Volume per atom and density of crystals that contain lutetium

Using SevenNet-0 in SevenNet, we obtained the volume per atom and density of 12 crystals that contain lutetium. The table shows them. The mean atomic mass is not a calculated result. It follows from the formula.

| crystal | mean atomic mass (u) | volume per atom (Å³) | density (g/cm³) |
|---|---|---|---|
| LuTiAl2O6 (P4/mmm) | 37.3 | 9.624 | 6.4 |
| LuAl2BiO6 (R32) | 53.4 | 10.528 | 8.4 |
| LuNbO4 (P-4m2) | 55.3 | 11.211 | 8.2 |
| LaLu2AlO6 (R3) | 61.2 | 13.261 | 7.7 |
| LuN (rock salt) | 94.5 | 13.438 | 11.7 |
| GdLu4Y3O12 (Pm) | 65.8 | 13.715 | 8.0 |
| LuPb2AsO6 (P4/mmm) | 76.0 | 13.772 | 9.2 |
| LuNi4As2 (P4_2/mnm) | 79.9 | 13.875 | 9.6 |
| Lu4PClO4 (C2/m) | 83.0 | 16.553 | 8.3 |
| Cs2LuTa2O8 (P4/mmm) | 71.6 | 17.705 | 6.7 |
| Lu2S3 (R-3c) | 89.2 | 23.894 | 6.2 |
| KLuS2 (R-3m) | 69.5 | 25.184 | 4.6 |

Crystals with a higher mean atomic mass tend to have a larger volume per atom. Compare LuN with KLuS2. The mean atomic mass of LuN is higher, at 94.5 u against 69.5 u. But its volume per atom is smaller, at 13.438 Å³ against 25.184 Å³. Whether every crystal here can be made is not settled by these calculations. Some are hypothetical.